Summary of computed lattice parameter a and density for crystals of space group I4/mmm that contain silicon

We calculated the lattice parameter a and density of 12 crystals of space group I4/mmm that contain silicon with HSE06 as implemented in the unnamed code, and the values are collected in the table.

| crystal | a (Å) | density (g/cm³) |
|---|---|---|
| Pt2Si | 3.9329 | 15.102 |
| VCo2Si2 | 3.5305 | 6.272 |
| ZrCo2Si2 | 3.7081 | 6.719 |
| SiPb2O4 | 3.6835 | 9.080 |
| Cu3Si | 3.6395 | 7.581 |
| WSi2 | 3.2064 | 9.943 |
| W3Si4 | 3.1771 | 11.512 |
| Ca2SiO4 | 3.5669 | 3.868 |
| MoSi2 | 3.1909 | 6.362 |
| Sr2SiO4 | 3.6985 | 5.310 |
| Cd2SiO4 | 3.5235 | 7.221 |
| TiCo2Si2 | 3.6164 | 5.961 |

The largest lattice parameter a in the set belonged to Pt2Si, at 3.9329 Å, while W3Si4 had the smallest lattice parameter a, at 3.1771 Å. The data gave no indication that the density and the lattice parameter a were related.